Calculated shear modulus and maximum atomic spin moment for crystals of space group P-4m2

Listed here are 6 crystals of space group P-4m2 together with their shear modulus and maximum atomic spin moment. The values come from PBE calculations run in the unnamed plane-wave code.

```
crystal     shear modulus (GPa)  max. spin moment of an atom (μB)
MgMnSe2                      15                               4.1
MgMnS2                       19                               3.9
MgMnTe2                      12                               4.2
ZnCuO2                       29                               0.5
MnHgS2                       16                               4.1
TiAl2GaSb4                   16                               0.8
```

On the whole, the shear modulus and the maximum atomic spin moment move in opposite directions: a higher shear modulus mostly goes with a smaller maximum atomic spin moment. The trend does not hold for MgMnS2 and TiAl2GaSb4. Although MgMnS2 has a higher shear modulus (19 GPa versus 16 GPa), its maximum atomic spin moment is larger, at 3.9 μB compared with 0.8 μB. Taking only the 3 crystals that contain magnesium, the shear modulus averages 15 GPa. The remaining crystals average 20 GPa. The shear modulus drops steadily as one element is replaced by the next heavier member of its group (MgMnS2 19 GPa, MgMnSe2 15 GPa, MgMnTe2 12 GPa).